Crystals of space group R3m that contain tellurium: calculated effective hole mass, volume per atom, density and band gap

The table below gives the effective hole mass, volume per atom, density and band gap for 15 crystals of space group R3m that contain tellurium. All values were obtained from PBEsol calculations carried out in GPAW.

```
crystal      hole mass (mₑ)  volume per atom (Å³)  density (g/cm³)  band gap (eV)
Li3NbTeS3             1.781                  28.8             2.43          2.221
Cs2TeBr3Cl3           1.704                  33.7             4.05          2.221
Rb2TeBr3Cl3           1.597                  31.9             3.73          2.119
K2TeBr3Cl3            1.526                  30.8             3.30          2.051
Cs2TeI3Cl3            1.522                  38.9             4.18          1.865
MgCdTe2               0.254                  33.6             4.85          1.298
YAgTeS                0.232                  23.6             6.27          1.053
TaCu3Te3Se            0.365                  24.4             7.08          1.004
Zn3CdTe3Se            0.180                  27.8             5.75          0.856
Zn3CdTeSe3            0.202                  25.0             5.58          0.781
GePb3Te4              0.170                  32.2             7.76          0.712
AgBiTeSe              0.247                  31.8             6.83          0.513
Cd5Te4Se              0.127                  32.6             5.86          0.366
Y2Ni2SiTe             0.348                  19.3             6.48          0.356
AgBiTe2               0.214                  35.8             6.63          0.328
```

The band gap and the density are inversely correlated: where the band gap is larger, the density is usually lower. Comparing TaCu3Te3Se and Cd5Te4Se shows a deviation from this behaviour, since TaCu3Te3Se combines a larger band gap (1.004 eV against 0.366 eV) with a density that is higher (7.08 g/cm³ against 5.86 g/cm³).